We consider 6 bismuth-doped crystals. For each of them, change in volume per atom and substitution energy were calculated with PBE+D3(BJ), using CP2K.

```
crystal,crystal structure,defect,change in volume (%),substitution energy (eV)
SnP,P-3m1,"Bi-doped, cell of 36 atoms",0.774,0.6
Ge3Sn,P3m1,"Bi-doped, cell of 36 atoms",2.279,0.9
SiGeSn,P3m1,"Bi-doped, cell of 24 atoms",3.299,1.0
SnGeSiC,R3m,"Bi-doped, cell of 28 atoms",1.904,1.5
ZnCd2HgTe4,I-4,"Bi-doped, cell of 32 atoms",2.400,1.5
Ge3C,P3m1,"Bi-doped, cell of 32 atoms",1.288,1.8
```

Look at the column for the substitution energy. Its largest entry, 1.8 eV, is that of Bi-doped Ge3C. Its smallest entry, 0.6 eV, is that of Bi-doped SnP. Plotting the substitution energy against the change in volume per atom would give a scattered picture. In this table the two show no clear connection. Every defect in this exercise is neutral. The defect energies are taken relative to the pure elements.